This entry collects density, mean nearest-neighbour distance and band gap of 10 crystals that contain barium. We calculated everything with PBE, using CP2K. The mean atomic mass doesn't depend on the calculations at all. It follows from the formula.

| crystal | density (g/cm³) | mean nearest-neighbour distance (Å) | band gap (eV) | mean atomic mass (u) |
|---|---|---|---|---|
| BaSrPt10 (P6/mmm) | 15.4 | 2.793 | 0.000 | 181 |
| BaSi2 (P4_332) | 4.2 | 2.774 | 0.000 | 64 |
| BaTiS3 (P6_3/mmc) | 3.9 | 2.636 | 0.000 | 56 |
| Ba3Sr3Pb2S2 (P-4m2) | 4.6 | 3.185 | 0.000 | 115 |
| BaTiS3 (P4mm) | 4.1 | 2.551 | 0.000 | 56 |
| Ba2Hf2N3Cl3 (P-4m2) | 6.1 | 2.462 | 0.343 | 78 |
| Ba2ZrHfAg4O8 (P-1) | 6.1 | 2.144 | 2.004 | 69 |
| BaSr3O4 (Pm-3m) | 5.0 | 2.676 | 2.640 | 58 |
| BaSiN2 (Cmce) | 5.1 | 2.023 | 2.818 | 48 |
| BaLi2MgAsPO8 (P3) | 4.0 | 1.821 | 3.998 | 29 |

The mean nearest-neighbour distance runs from 1.821 Å for BaLi2MgAsPO8 up to 3.185 Å for Ba3Sr3Pb2S2. There is a general tendency for a larger mean nearest-neighbour distance to come with a smaller band gap. Not every pair follows it. For BaSr3O4 the mean nearest-neighbour distance is 2.676 Å and for BaTiS3 (P4mm) it is 2.551 Å, but the band gap of BaSr3O4 (2.640 eV) is larger than that of BaTiS3 (P4mm) (0.000 eV). These results don't settle whether each crystal can be made. Some of them exist only on paper.